This brief covers 8 crystals that contain silver. Their band gaps, as listed in the table, were calculated with PBE in Quantum ESPRESSO. The crystal structures had been relaxed beforehand with PBEsol. The values of mean atomic mass derive from the composition, not from the calculations. Calculations at the PBE level typically yield band gaps below the measured values.

\begin{tabular}{lrr}
\hline
crystal & mean atomic mass (u) & band gap (eV) \\
\hline
GaAgSO (Pmm2) & 56.4 & 0.00 \\
Ag2Ge2O3 (R-3m) & 58.4 & 0.71 \\
InAgO2 (P6\_3/mmc) & 63.7 & 0.37 \\
LaTa2AgO7 (I-4m2) & 65.5 & 1.28 \\
AgRu3Si2 (P6/mmm) & 77.9 & 0.00 \\
Ag2GePbS4 (Aem2) & 78.0 & 0.00 \\
Cs2AgBiBr6 (Fm-3m) & 106.2 & 1.20 \\
InAgAu2 (P3m1) & 154.2 & 0.00 \\
\hline
\end{tabular}

The band gap and the mean atomic mass of these crystals do not appear to be related in any systematic way.